# Calculation record: degree of spin polarisation near the Fermi level and volume per atom of crystals that contain copper

Listed below are 16 crystals that contain copper with their degree of spin polarisation near the Fermi level and volume per atom, calculated in VASP 6.6.1 at the PBE level. The mean atomic mass follows from the chemical formula and is not a result of the calculations.

| crystal | degree of spin polarisation (%) | mean atomic mass (u) | volume per atom (Å³) |
|---|---|---|---|
| MnCuHg2 (P4/mmm) | 50 | 129.92 | 17.624 |
| ScMn2CuS4 (P4/mmm) | 32 | 43.33 | 16.112 |
| Ti2CoCu (P4/mmm) | 9 | 54.55 | 13.896 |
| Pr2CuO4 (I4/mmm) | 96 | 58.48 | 13.429 |
| TiCu4W (F-43m) | 5 | 80.98 | 13.343 |
| CoCuPt (P6_3/mmc) | 74 | 105.85 | 13.278 |
| NiCuPt (P3m1) | 63 | 105.77 | 13.122 |
| Cu2Rh (I4/mmm) | 11 | 76.67 | 12.812 |
| Al3Co2Cu (C2/m) | 29 | 43.73 | 12.745 |
| Co3Cu2 (P-3m1) | 82 | 60.78 | 12.733 |
| MnCu5 (P2/m) | 35 | 62.11 | 12.344 |
| CoNi2Cu4 (Imm2) | 59 | 61.50 | 11.484 |
| CoCu (R-3m) | 64 | 61.24 | 11.440 |
| Co3Cu (Cmmm) | 73 | 60.09 | 11.143 |
| Co5Cu (P-6m2) | 63 | 59.70 | 11.018 |
| MgCu4O5 (R-3m) | 29 | 35.85 | 9.611 |

No consistent trend connects the degree of spin polarisation near the Fermi level with the volume per atom here. The degree of spin polarisation near the Fermi level ranges from 5 % for TiCu4W to 96 % for Pr2CuO4.